### Calculated effective hole mass, effective electron mass and minimum direct gap of crystals of three elements

The effective hole mass, effective electron mass and minimum direct gap in this table were calculated for 15 crystals of three elements with r2SCAN+D3(BJ). The calculations were run in GPAW. Unlike the other columns, the mean atomic mass comes from the formula alone and not from the calculations.

```
crystal          hole mass (mₑ)  electron mass (mₑ)  minimum direct gap (eV)  mean atomic mass (u)
AsPO4 (Pnma)              3.458               1.191                      5.5                    28
Ge2H2O3 (R-3)             2.414               0.867                      5.2                    28
KNaTe (P4/nmm)            0.794               0.247                      2.7                    63
CaPbO2 (P-6m2)            0.837               0.980                      2.3                    70
ZnSnO2 (P4mm)             2.007               0.508                      2.2                    54
ScAlSe3 (P3m1)            0.503               0.594                      1.9                    62
In2SeS (Cm)               0.367               0.285                      1.8                    85
W4Se7S (R3m)              0.799               0.542                      1.6                   110
W4Se7S (Cm)               0.799               0.539                      1.6                   110
Ga2HgSe4 (I-4)            0.291               0.142                      1.5                    94
SnSeS (P6_3mc)            0.757               0.352                      1.4                    77
MoTeSe (P-3m1)            1.132               0.593                      1.3                   101
In4SeS3 (P-3m1)           0.317               0.165                      1.1                    79
ZrPtS4 (P2/m)             0.632               0.449                      1.1                    69
HgPbSe2 (R3m)             1.077               0.302                      0.9                   141
```

As a rule, though with some exceptions, the crystals with the larger effective hole masses also have the larger effective electron masses. HgPbSe2 goes against this trend. Its effective hole mass is larger than that of ScAlSe3, 1.077 mₑ against 0.503 mₑ. Yet its effective electron mass is smaller, 0.302 mₑ against 0.594 mₑ. The effective hole mass is largest for AsPO4 and smallest for Ga2HgSe4, with values of 3.458 mₑ and 0.291 mₑ.